Band gap, mean nearest-neighbour distance, density and effective electron mass in a set of crystals of two elements

Listed here are 7 crystals of two elements together with their band gap, mean nearest-neighbour distance, density and effective electron mass, each value having been calculated at the rVV10 level in VASP 6.6.1.

| crystal | band gap (eV) | mean nearest-neighbour distance (Å) | density (g/cm³) | electron mass (mₑ) |
|---|---|---|---|---|
| SnS2 (R-3m) | 0.980 | 2.6245 | 4.29 | 0.422 |
| WSe2 (P6_3/mmc) | 0.916 | 2.5798 | 8.79 | 0.522 |
| AsSe2 (C2) | 0.746 | 2.4527 | 4.80 | 0.285 |
| WS2 (P6_3/mmc) | 0.947 | 2.4430 | 7.37 | 0.562 |
| HfCl4 (P2/c) | 3.768 | 2.3944 | 3.99 | 2.360 |
| C5F4 (P2_1/c) | 2.900 | 1.3657 | 2.14 | 6.634 |
| H11C19 (P2_1/c) | 1.222 | 1.1636 | 1.31 | 2.849 |

The band gap ranges from 0.746 eV for AsSe2 to 3.768 eV for HfCl4. A larger effective electron mass is usually accompanied by a larger band gap in this table. Not every pair follows the trend. WSe2, whose effective electron mass is larger than that of SnS2 (0.522 mₑ versus 0.422 mₑ), has a band gap of 0.916 eV, which is smaller than the 0.980 eV found for SnS2.